## Results for the band gaps of crystals that contain indium

We calculated the band gaps of 8 crystals that contain indium with PBEsol+D3(BJ), using Quantum ESPRESSO 7.5, and collected the results in the table below. Structural relaxation had been performed beforehand with r2SCAN. Unlike the other columns, the mean atomic mass was derived from the formula rather than calculated.

| crystal | structure | mean atomic mass (u) | band gap (eV) |
|---|---|---|---|
| Ga3InSb4 | P3m1 | 101 | 0.00 |
| In5As3P2 | Imm2 | 86 | 0.00 |
| Ga3InAs4 | P3m1 | 78 | 0.00 |
| AlInAs2 | P3m1 | 73 | 0.47 |
| GaIn2AsP2 | P3m1 | 73 | 0.00 |
| AlIn2AsP2 | P3m1 | 66 | 0.54 |
| Ga3InP4 | P3m1 | 56 | 0.61 |
| Ga3InN4 | P3m1 | 48 | 0.31 |

The band gap did not vary monotonically down the group in the series Ga3InN4 0.31 eV, Ga3InP4 0.61 eV, Ga3InAs4 0.00 eV, Ga3InSb4 0.00 eV. The mean atomic mass tended to fall as the band gap rose. One deviation concerned AlIn2AsP2 and Ga3InN4. Although AlIn2AsP2 had the larger band gap, with 0.54 eV against 0.31 eV, its mean atomic mass (66 u) was higher than that of Ga3InN4 (48 u).